## Table of volume per atom, formation energy, density and density of states near the Fermi level for a set of crystals of four elements

The following table gives calculated values for 8 crystals of four elements. The volume per atom, formation energy, density and density of states near the Fermi level were computed with LDA, and all runs were performed with VASP 6.6.1.

```
crystal,structure,volume per atom (Å³),formation energy (eV/atom),density (g/cm³),DOS within 0.2 eV of the Fermi level (states/eV per atom)
Fe2Ni2Ir5Si,P4/mmm,12.2,-0.093,16.6,1.14
TaAlAgRu,F-43m,15.2,-0.101,11.4,0.93
TaNiSi2Ge2,F222,14.3,-0.036,8.6,0.59
Na4HgRh2Si,R3m,16.8,0.043,6.5,0.41
TiRuPb2O6,P4/mmm,11.7,-2.012,9.3,0.37
AlCuPbAs2,Pmmm,24.7,0.223,6.0,0.36
TiCrIn2O6,P-6m2,11.4,-2.289,6.2,0.32
CoNi2PdGe4,Pm,13.4,-0.413,8.9,0.32
```

In general, the higher the density of states near the Fermi level, the higher the density, with some exceptions. One departure from the trend concerns TaNiSi2Ge2 and TiRuPb2O6. With a density of states near the Fermi level of 0.59 states/eV per atom, TaNiSi2Ge2 lies above TiRuPb2O6 at 0.37 states/eV per atom, but its density, 8.6 g/cm³, is lower than that of TiRuPb2O6, 9.3 g/cm³.

The density ranges from 6.0 g/cm³ for AlCuPbAs2 to 16.6 g/cm³ for Fe2Ni2Ir5Si. For the 3 entries that contain nickel, the mean density amounts to 11.4 g/cm³, as against 7.9 g/cm³ for the remainder.

These calculations leave open whether all of the crystals can actually be made, and some of them have so far existed only on paper.